Using Quantum ESPRESSO 7.5 at the PBE level, we obtained the work function and density of states near the Fermi level of 11 films with (0001) faces, as listed below. For the geometries, we relied on an earlier relaxation with PBEsol.

```
crystal,crystal structure,film,work function (eV),DOS within 0.2 eV of the Fermi level (states/eV per atom)
Al2Ag3(0001),–,"12 Å, Al at the surface",4.2,0.3
NiPtIr(0001),–,"13 Å, Ir at the surface",5.5,1.5
VSi2(0001),P6_422,6.3 Å,4.2,1.1
Co(0001),hcp,15.8 Å,5.0,0.8
Sb(0001),R-3m,18.4 Å,4.3,0.1
Ru3Mo(0001),P6_3/mmc,8.6 Å,4.7,1.0
TaSi2(0001),–,"9 Å, Ta at the surface",4.2,0.7
Ni3S2(0001),R32,14.0 Å,5.2,0.7
Zr3Hf(0001),P6_3/mmc,10.2 Å,4.2,1.5
NbCrSi4(0001),–,"9 Å, Cr at the surface",4.5,0.6
Pt2Si3(0001),P6_3/mmc,18.0 Å,4.3,0.3
```

The 4 crystals that contain silicon have a mean work function of 4.3 eV, compared with 4.7 eV for the rest. No clear relation between work function and density of states near the Fermi level is apparent in this table.